## Summary of change in volume per atom, distance to the site's neighbours, gap between filled and empty levels and substitution energy across nickel-doped crystals

Below are change in volume per atom, distance to the site's neighbours, gap between filled and empty levels and substitution energy of 12 nickel-doped crystals. All values come from r2SCAN+rVV10 calculations run in the unnamed plane-wave code.

```
crystal  crystal structure                      defect  change in volume (%)  mean distance to neighbours (Å)  gap between filled and empty levels (eV)  substitution energy (eV)
CdGeP2               I-42d  Ni-doped, cell of 32 atoms                 −1.29                           2.1942                                       0.0                       1.3
SrTiO3    cubic perovskite  Ni-doped, cell of 40 atoms                 −1.58                           1.8933                                       0.6                       8.2
PbS              rock salt  Ni-doped, cell of 32 atoms                 −0.87                           2.9238                                       0.3                       1.6
Sb2S3                 Pnma  Ni-doped, cell of 40 atoms                 −0.85                           2.3073                                       0.4                       0.9
GeO2                P3_121  Ni-doped, cell of 27 atoms                  0.01                           1.7865                                       0.5                       5.0
GaN               wurtzite  Ni-doped, cell of 36 atoms                 −0.17                           1.9393                                       1.1                       3.0
CdSiP2               I-42d  Ni-doped, cell of 32 atoms                 −0.82                           2.1747                                       0.0                       2.0
Li2O                  Pnma  Ni-doped, cell of 48 atoms                  1.17                           2.1531                                       1.7                       3.6
SnS2             CdI2 type  Ni-doped, cell of 27 atoms                 −2.17                           2.3246                                       1.0                       1.2
Cu3AsS4             Pmn2_1  Ni-doped, cell of 32 atoms                 −0.49                           2.1757                                       0.0                       0.3
HgSe                P3_221  Ni-doped, cell of 24 atoms                 −4.16                           2.3495                                       0.2                       1.0
SiC                   P3m1  Ni-doped, cell of 70 atoms                  0.21                           1.9491                                       0.0                       4.4
```

Where the distance to the site's neighbours is larger, the substitution energy is lower in most cases. Ni-doped PbS and Ni-doped Cu3AsS4 run against this: Ni-doped PbS has the larger distance to the site's neighbours (2.9238 Å against 2.1757 Å), yet its substitution energy is higher, 1.6 eV against 0.3 eV. Ni-doped Li2O and Ni-doped Cu3AsS4 have nearly the same distance to the site's neighbours (2.1531 Å and 2.1757 Å), but their substitution energy differs clearly: 3.6 eV against 0.3 eV.

Defect energies are for neutral defects, with atoms exchanged with the pure elements.